## Calculated density of states near the Fermi level and volume per atom of crystals of three elements

The density of states near the Fermi level and volume per atom reported here for 10 crystals of three elements are calculated values. They were obtained with GPAW 26.7.0, using PW91.

| crystal | structure | DOS within 0.2 eV of the Fermi level (states/eV per atom) | volume per atom (Å³) |
|---|---|---|---|
| LiTlGe | P6_3mc | 0.200 | 22.861 |
| AgBiSe2 | P4/mmm | 0.278 | 25.336 |
| SrZn2Ga2 | P4/nmm | 0.357 | 20.896 |
| Hf2TiSi6 | C222 | 0.395 | 15.724 |
| AlNiAg | I4mm | 0.396 | 14.209 |
| Zn2NiAu | Heusler | 0.436 | 14.200 |
| PdPtSi | half-Heusler | 0.484 | 15.784 |
| NiPdSi | half-Heusler | 0.659 | 14.223 |
| VCr3Si4 | R3 | 0.951 | 12.466 |
| TiAl2Co | Heusler | 1.009 | 13.926 |

Of the crystals listed, TiAl2Co has the highest density of states near the Fermi level (1.009 states/eV per atom) and LiTlGe the lowest density of states near the Fermi level (0.200 states/eV per atom). Where the volume per atom is larger, the density of states near the Fermi level is mostly lower. An exception to this trend is PdPtSi: its volume per atom is larger than that of AlNiAg (15.784 Å³ vs 14.209 Å³), yet its density of states near the Fermi level is higher (0.484 states/eV per atom vs 0.396 states/eV per atom). A similar volume per atom does not imply a similar density of states near the Fermi level, as the comparison of Zn2NiAu (14.200 Å³, 0.436 states/eV per atom) with TiAl2Co (13.926 Å³, 1.009 states/eV per atom) shows.